### Table of densities of states near the Fermi level for crystals of space group P4/mmm

The densities of states near the Fermi level given here for 8 crystals of space group P4/mmm are calculated values (r2SCAN, VASP 6.6.1). Atomic positions and cell parameters were taken from earlier relaxations with PBEsol. The column of mean atomic masses follows from the formulas and requires no calculation of the crystals.

| crystal | mean atomic mass (u) | DOS within 0.2 eV of the Fermi level (states/eV per atom) |
|---|---|---|
| TaSnPb2O6 | 81.0 | 0.29 |
| ZrVN2 | 42.5 | 0.43 |
| SrZr3O6 | 45.7 | 0.53 |
| ReWS6 | 70.3 | 0.76 |
| Mn2ZnNi | 58.5 | 0.53 |
| MgHgS2 | 72.3 | 0.18 |
| Al5RuW2 | 75.5 | 0.53 |
| MnFeNi6 | 57.9 | 0.47 |

No clear relation between the mean atomic mass and the density of states near the Fermi level is apparent in this table.